This entry collects band gaps for 8 crystals of space group R-3 that contain oxygen. The values come from revPBE calculations carried out in Quantum ESPRESSO 7.5. Before these calculations, the structures had been relaxed using PBEsol. No calculation is needed for the mean atomic mass, which is determined by the formula.

| crystal | mean atomic mass (u) | band gap (eV) |
|---|---|---|
| MgTiO3 | 24.03 | 3.687 |
| Li2TaNbO6 | 38.37 | 2.943 |
| W3SnO8 | 66.52 | 0.000 |
| GaInO3 | 46.51 | 1.895 |
| Zr3SnO8 | 43.36 | 3.429 |
| Li2NbBiO6 | 41.18 | 1.502 |
| ScGaO3 | 32.54 | 4.449 |
| MgSnO3 | 38.20 | 2.914 |

The band gap is largest for ScGaO3, at 4.449 eV, and smallest for W3SnO8, at 0.000 eV. Where the band gap is larger, the mean atomic mass is usually lower, although the relation is not strict. Compare Zr3SnO8 and MgSnO3: the band gap is larger for Zr3SnO8 (3.429 eV as opposed to 2.914 eV), yet the mean atomic mass of Zr3SnO8 is higher, at 43.36 u against 38.20 u.